For 6 films that contain oxygen I calculated the minimum direct gap, ionisation energy and electron affinity with revTPSS, using VASP 6.6.1. The results are in the table. The structures were not relaxed in these runs, as that had already been done with PBE.

```
crystal,crystal structure,film,minimum direct gap (eV),ionisation energy (eV),electron affinity (eV)
MgZnO2(100),Pmmn,7.6 Å,0.63,4.79,4.233
MgO(001),Pm-3n,9.4 Å,0.91,4.29,3.431
MgScGaO4(11-20),R3m,5.0 Å,3.17,5.63,2.499
BaSrZrHfO6(100),I-4,5.9 Å,3.88,4.95,1.188
TiGe2O6(001),C2,11.7 Å,4.30,8.28,4.010
MgCO3(110),Pnma,4.7 Å,4.37,6.77,2.399
```

Of all the crystals in the table, MgCO3(110) came out with the largest minimum direct gap, 4.37 eV, while MgZnO2(100) came out with the smallest minimum direct gap, 0.63 eV. Crystals with a larger minimum direct gap mostly had a higher ionisation energy as well. MgO(001) and MgZnO2(100) did not fit this. The minimum direct gap of MgO(001) was larger (0.91 eV against 0.63 eV), but its ionisation energy was lower, 4.29 eV against 4.79 eV.